Calculated mean nearest-neighbour distance and work function for films with (0001) faces

Using VASP with PBE, we obtained the mean nearest-neighbour distance and work function of 12 films with (0001) faces, listed in the table below.

| crystal | crystal structure | film | mean nearest-neighbour distance (Å) | work function (eV) |
|---|---|---|---|---|
| Co(0001) | P6_3/mmc | 4.0 Å | 2.3910 | 4.984 |
| Al3Fe2(0001) | – | 12 Å, Fe at the surface | 2.6024 | 4.781 |
| NiAg2(0001) | – | 14 Å, Ni at the surface | 2.7630 | 4.723 |
| GaP(0001) | R-3m | 19.3 Å | 2.3232 | 4.561 |
| Ag3Au(0001) | P6_3/mmc | 9.6 Å | 2.9194 | 4.558 |
| GaCu3(0001) | P6_3/mmc | 4.3 Å | 2.6169 | 4.511 |
| Ti(0001) | – | 14 Å, Ti at the surface | 2.7794 | 4.394 |
| Al3In(0001) | – | 8 Å, In at the surface | 2.9047 | 3.874 |
| Mg6CdAu(0001) | – | 10 Å, Au at the surface | 2.9697 | 3.859 |
| LiMg2(0001) | P6_3/mmc | 22.7 Å | 3.0820 | 3.838 |
| Y2Al9In(0001) | – | 8 Å, Y at the surface | 2.8788 | 3.500 |
| Tl(0001) | hcp | 11.1 Å | 3.3943 | 3.426 |

- The table shows a tendency for the mean nearest-neighbour distance to drop as the work function rises.
- Al3Fe2(0001) and GaP(0001) go against this tendency. Al3Fe2(0001) has the larger work function (4.781 eV against 4.561 eV), yet its mean nearest-neighbour distance, 2.6024 Å, is larger than that of GaP(0001), 2.3232 Å.
- The work function barely separates GaP(0001) (4.561 eV) from Ag3Au(0001) (4.558 eV), while the mean nearest-neighbour distance does: 2.3232 Å against 2.9194 Å.